## Table of substitution energy and density of states near the Fermi level: point defects in crystals that contain silicon

The table lists substitution energy and density of states near the Fermi level for 15 point defects in crystals that contain silicon, calculated with PBEsol in the unnamed plane-wave code.

```
crystal,crystal structure,defect,substitution energy (eV),DOS within 0.4 eV of the Fermi level (states/eV per atom)
CuRh2Si,Heusler,"Zn-doped, cell of 32 atoms",-0.700,0.387
ThOs2Si2,I4/mmm,"Ru-doped, cell of 25 atoms",-0.458,0.492
NiPdSiGe,Pmn2_1,"Ga-doped, cell of 32 atoms",-0.275,0.284
Si3Sn,R-3m,"Al-doped, cell of 32 atoms",-0.048,0.098
CoNiPt2Si4,Pm,"Fe-doped, cell of 32 atoms",-0.024,0.268
TiTaSi4,Amm2,"Zr-doped, cell of 30 atoms",0.006,0.404
W3MoSi8,P2/m,"Hf-doped, cell of 24 atoms",0.433,0.231
ThCr2Si2,I4/mmm,"Hf-doped, cell of 25 atoms",0.803,0.810
TiSiGe,F222,"Zn-doped, cell of 36 atoms",0.989,0.422
PdPt3Si4,Pm,"As-doped, cell of 32 atoms",1.193,0.269
Zr2PtIr3Si4,P-4m2,"Ti-doped, cell of 30 atoms",1.232,0.414
ZrHfSi2,P2_1/m,"In-doped, cell of 32 atoms",2.058,0.312
NiSi2,fluorite,"Zr-doped, cell of 24 atoms",2.740,0.377
TiSi2,Fddd,"Mg-doped, cell of 36 atoms",3.074,0.384
Si6GeC5,Cm,"Bi-doped, cell of 48 atoms",3.149,0.081
```

The density of states near the Fermi level does not follow the substitution energy in any clear way. Of all entries, Hf-doped ThCr2Si2 has the highest density of states near the Fermi level (0.810 states/eV per atom) and Bi-doped Si6GeC5 the lowest (0.081 states/eV per atom).

Each defect is neutral, and its energy refers to exchange of atoms with the pure elements.